For 8 crystals that contain manganese we have calculated the maximum atomic spin moments with LDA (VWN), using FLEUR MaX-R8.1, and the results are collected in the following table. The crystal structures had been relaxed beforehand with another method, PBEsol. The mean atomic mass needs no calculation of this kind, since the formula determines it. It should be kept in mind that such calculations say nothing about whether each of these crystals can actually be made. Some of them exist only on paper.

| crystal | structure | max. spin moment of an atom (μB) | mean atomic mass (u) |
|---|---|---|---|
| MnAgPtPb | F-43m | 3.887 | 141.3 |
| MnAu | CsCl type | 3.757 | 126.0 |
| Mn2Ni3Au3 | P-4m2 | 3.698 | 109.6 |
| MnCr2Sb3 | P-3m1 | 2.666 | 87.4 |
| MnCoIrSi | F-43m | 3.164 | 83.5 |
| MnFe2CoNi2Pd2 | Pmmm | 2.829 | 69.5 |
| NbMnP | Pnma | 0.827 | 59.6 |
| MnFeNi6 | P4/mmm | 3.011 | 57.9 |

The maximum atomic spin moment spans a range from 0.827 μB for NbMnP up to 3.887 μB for MnAgPtPb. As a broad tendency, the crystals with the higher mean atomic mass are also those with the larger maximum atomic spin moment, but the tendency admits exceptions. Compare MnCr2Sb3 with MnFeNi6. The mean atomic mass is 87.4 u for MnCr2Sb3 and 57.9 u for MnFeNi6, so that of MnCr2Sb3 is higher. Even so, the maximum atomic spin moment of MnCr2Sb3, 2.666 μB, is smaller than that of MnFeNi6, 3.011 μB.